**Table of change in volume per atom and substitution energy for tungsten-doped crystals**

For 11 tungsten-doped crystals I calculated the change in volume per atom and substitution energy with MACE-MPA-0, using MACE 0.3.16, and collected the results below.

| crystal | crystal structure | defect | change in volume (%) | substitution energy (eV) |
|---|---|---|---|---|
| TaB2 | P6/mmm | W-doped, cell of 24 atoms | -0.6 | 1.78 |
| TaNbC | P3m1 | W-doped, cell of 27 atoms | -0.7 | 0.80 |
| Zr4MoC5 | R-3m | W-doped, cell of 30 atoms | -1.4 | 1.93 |
| ZrRu | CsCl type | W-doped, cell of 32 atoms | -1.1 | 2.22 |
| Re | hcp | W-doped, cell of 36 atoms | 0.2 | 0.48 |
| Co2Mo | I4_1/amd | W-doped, −1.2% biaxial strain in the (001) plane, cell of 24 atoms | 0.0 | -0.06 |
| Ta | bcc | W-doped, cell of 32 atoms | -0.5 | -0.18 |
| ZrCo2Si2 | I4/mmm | W-doped, cell of 25 atoms | -2.7 | 3.42 |
| TaAl3 | I4/mmm | W-doped, cell of 36 atoms | -0.7 | 0.60 |
| ZrAl | WC type | W-doped, cell of 36 atoms | -1.4 | 1.04 |
| TaN | WC type | W-doped, −2.4% biaxial strain in the (0001) plane, cell of 36 atoms | -0.1 | 1.27 |

Of all the crystals here, W-doped Ta has the lowest substitution energy, -0.18 eV, and W-doped ZrCo2Si2 the highest, 3.42 eV. There is a rough inverse trend. A larger change in volume per atom usually comes with a lower substitution energy. Compare W-doped TaN and W-doped TaAl3: W-doped TaN has a change in volume per atom of -0.1 % and W-doped TaAl3 one of -0.7 %, so W-doped TaN has the larger change in volume per atom. Its substitution energy is higher, though: 1.27 eV for W-doped TaN, 0.60 eV for W-doped TaAl3. The 4 crystals that contain zirconium have a mean substitution energy of 2.15 eV, the others one of 0.67 eV.